# Calculated formation energy, density and volume per atom of crystals that contain oxygen

Calculations with PBE in the unnamed plane-wave code provided the formation energy, density and volume per atom of the 11 crystals that contain oxygen in the table. Values of the mean atomic mass were obtained from the formula, not from the calculations.

| crystal | structure | formation energy (eV/atom) | mean atomic mass (u) | density (g/cm³) | volume per atom (Å³) |
|---|---|---|---|---|---|
| InAg2AuO2 | P2_1/m | −0.18 | 93.3 | 7.70 | 20.1 |
| SrNd4PbO8 | Amm2 | −2.87 | 71.4 | 7.07 | 16.8 |
| La2YTi3O9 | P4/mmm | −3.10 | 43.6 | 5.97 | 12.1 |
| Ba2YCu4O8 | Cmmm | −1.67 | 49.7 | 5.96 | 13.8 |
| TaNbO5 | Amm2 | −2.74 | 50.6 | 5.96 | 14.1 |
| Zr2N2O | P2_1/m | −2.03 | 45.3 | 5.82 | 12.9 |
| Ga2O3 | C2/m | −1.82 | 37.5 | 5.68 | 11.0 |
| Ba3Sr3GaBiO2 | P-4m2 | −1.36 | 98.6 | 5.43 | 30.2 |
| VCu3O4 | I-42m | −1.18 | 38.2 | 5.34 | 11.9 |
| NbMoO5 | I4mm | −2.17 | 38.4 | 3.45 | 18.5 |
| CaSO4 | Pmn2_1 | −2.16 | 22.7 | 2.74 | 13.8 |

InAg2AuO2 has the highest formation energy of all entries, −0.18 eV/atom, while La2YTi3O9 has the lowest formation energy, −3.10 eV/atom. No clear relation between the formation energy and the mean atomic mass is apparent in this table.